### Crystals that contain phosphorus: heat capacity at 300 K, minimum direct gap and bulk modulus

The table below lists the heat capacity at 300 K, minimum direct gap and bulk modulus of 6 crystals that contain phosphorus, all calculated with PBEsol in VASP 6.6.1.

\begin{tabular}{lrrr}
\hline
crystal & isobaric heat capacity at 300 K (J/(K·mol of atoms)) & minimum direct gap (eV) & bulk modulus (GPa) \\
\hline
AlB2AsP2 (I-4m2) & 18.14 & 0.55 & 123.65 \\
GaBP2 (P3m1) & 19.26 & 1.00 & 111.55 \\
Al3InP4 (P-43m) & 21.20 & 1.64 & 81.58 \\
GaInAsP (R3m) & 22.99 & 0.31 & 67.34 \\
In4SbP3 (I-42m) & 23.13 & 0.17 & 59.18 \\
Mg2PI (R-3m) & 23.96 & 1.42 & 47.98 \\
\hline
\end{tabular}

Here the heat capacity at 300 K and the bulk modulus put the crystals in exactly opposite orders, without a single exception. On average, the heat capacity at 300 K is 22.44 J/(K·mol of atoms) for the 3 crystals that contain indium and 20.45 J/(K·mol of atoms) for the rest. Of all the crystals in the table, Mg2PI has the highest heat capacity at 300 K (23.96 J/(K·mol of atoms)) and AlB2AsP2 the lowest (18.14 J/(K·mol of atoms)).